Table of band gaps for crystals that contain tin

Listed are 8 crystals that contain tin and their band gaps. The calculations used r2SCAN and were carried out in VASP 6.6.1. The structures come from an earlier relaxation with PBE. The mean atomic mass comes from the formula alone, not from the calculations.

```json
[
  {"crystal": "Si2GeSnO8", "structure": "Pm", "mean atomic mass (u)": 31, "band gap (eV)": 2.711},
  {"crystal": "Li2MoSnO6", "structure": "R3", "mean atomic mass (u)": 32, "band gap (eV)": 2.447},
  {"crystal": "Sn2CO6", "structure": "C222", "mean atomic mass (u)": 38, "band gap (eV)": 2.057},
  {"crystal": "Ge2SnSe3", "structure": "P-3m1", "mean atomic mass (u)": 83, "band gap (eV)": 0.000},
  {"crystal": "GeSn", "structure": "P2/c", "mean atomic mass (u)": 96, "band gap (eV)": 0.000},
  {"crystal": "InAg2Sn", "structure": "P-6m2", "mean atomic mass (u)": 112, "band gap (eV)": 0.000},
  {"crystal": "GeSnPb8C6", "structure": "F-43m", "mean atomic mass (u)": 120, "band gap (eV)": 0.000},
  {"crystal": "RbTlSn2I6", "structure": "P4/mmm", "mean atomic mass (u)": 129, "band gap (eV)": 0.567}
]
```

In most pairs of crystals, the one with the higher mean atomic mass has the smaller band gap. Not every crystal fits. RbTlSn2I6 has the higher mean atomic mass (129 u, against 83 u for Ge2SnSe3) but the larger band gap (0.567 eV, against 0.000 eV).